Crystals that contain carbon: density and maximum zone-centre phonon frequency without LO shift

Calculations with the unnamed plane-wave code at the PBE level furnish the density and maximum zone-centre phonon frequency without LO shift of the 7 crystals that contain carbon collected in the following table. It should be borne in mind that the mean atomic mass follows from the formula rather than from the calculations.

| crystal | structure | density (g/cm³) | max. phonon at Γ, no LO shift (cm⁻¹) | mean atomic mass (u) |
|---|---|---|---|---|
| LiHgC12 | P6/mmm | 3.0 | 1387 | 25 |
| LaB5C | P4mm | 5.0 | 1279 | 29 |
| SnP2H5CI3 | Amm2 | 2.9 | 3106 | 48 |
| Mn6GaAuC2 | P4/mmm | 8.7 | 660 | 62 |
| Ta3Mo2C5 | Immm | 12.1 | 672 | 79 |
| HfC | P6_3mc | 10.0 | 649 | 95 |
| WC | WC type | 15.4 | 602 | 98 |

No crystal in the table exceeds SnP2H5CI3 in maximum zone-centre phonon frequency without LO shift (3106 cm⁻¹), and none falls below WC (602 cm⁻¹). On the whole, crystals with a higher density have a lower maximum zone-centre phonon frequency without LO shift, though the tendency is not without exceptions. The tendency does not hold for Ta3Mo2C5 and Mn6GaAuC2. Although the density of Ta3Mo2C5 is higher (12.1 g/cm³ as against 8.7 g/cm³), its maximum zone-centre phonon frequency without LO shift of 672 cm⁻¹ is higher than the 660 cm⁻¹ of Mn6GaAuC2. PBE usually gives volumes slightly larger than measured, and hence densities slightly too low.